# Calculated distance to the site's neighbours and change in volume per atom for point defects in crystals that contain carbon

The table lists the distance to the site's neighbours and change in volume per atom of 9 point defects in crystals that contain carbon, all calculated with PET-OMat-S in UPET.

| crystal | crystal structure | defect | mean distance to neighbours (Å) | change in volume (%) |
|---|---|---|---|---|
| ZrV2CN2 | P3m1 | 25% S | 2.614 | 9.3 |
| TaNb2CN2 | P3m1 | 12.5% Bi | 2.451 | 3.6 |
| Sc2BC2 | I4/mmm | Zr-doped, cell of 25 atoms | 2.328 | 0.0 |
| Hf2CN | R-3m | 6.25% Zr | 2.323 | 0.3 |
| TaNbC2 | R-3m | V-doped, cell of 28 atoms | 2.208 | -1.2 |
| HfTi3CN | Amm2 | W-doped, cell of 24 atoms | 2.141 | -1.9 |
| VTl2CS | P-6m2 | N-doped, cell of 35 atoms | 1.970 | -0.1 |
| SiC | C2/m | P-doped, cell of 72 atoms | 1.906 | -0.3 |
| CsAgC2 | P4_2/mmc | As-doped, cell of 32 atoms | 1.726 | -0.9 |

Looking at distance to the site's neighbours, the range runs from 1.726 Å for As-doped CsAgC2 up to 2.614 Å for ZrV2CN2 with 25% S. Crystals with a larger change in volume per atom tend to have a larger distance to the site's neighbours as well, though not in every case.

Take N-doped VTl2CS and V-doped TaNbC2: the change in volume per atom is larger for N-doped VTl2CS (-0.1 % against -1.2 %), but the distance to the site's neighbours is smaller (1.970 Å against 2.208 Å). Split the table: the 4 crystals that contain nitrogen average 2.382 Å in distance to the site's neighbours, the remaining ones 2.028 Å.